All of the numbers in the following table come from calculations with non-SCC DFTB, run in DFTB+ 25.1. They give the bulk modulus and Poisson's ratio of 9 crystals of two elements.

| crystal | bulk modulus (GPa) | Poisson's ratio |
|---|---|---|
| Si3N4 (P6_3/m) | 315.25 | 0.348 |
| Si3N4 (I-43d) | 346.41 | 0.313 |
| SiO2 (rutile) | 484.80 | 0.268 |
| SiC (zinc blende) | 198.84 | 0.143 |
| SiC (R3m) | 197.07 | 0.141 |
| SiC (P6_3mc) | 197.45 | 0.140 |
| SiC (wurtzite) | 194.69 | 0.137 |
| SiO2 (P3_221) | 24.36 | 0.016 |
| SiO2 (P3_121) | 24.63 | 0.015 |

Of all the crystals listed, Si3N4 (P6_3/m) has the highest Poisson's ratio (0.348) and SiO2 (P3_121) the lowest (0.015). The Poisson's ratio and the bulk modulus generally go up together here: where the Poisson's ratio is higher, the bulk modulus is usually higher too.

An exception can be found in Si3N4 (P6_3/m) and SiO2 (rutile). With 0.348, Si3N4 (P6_3/m) has a higher Poisson's ratio than SiO2 (rutile) with 0.268, yet its bulk modulus (315.25 GPa) is lower than the bulk modulus of SiO2 (rutile) (484.80 GPa). If we separate the crystals that contain oxygen from the others, we find a mean Poisson's ratio of 0.100 for these 3 and 0.204 for the remaining ones.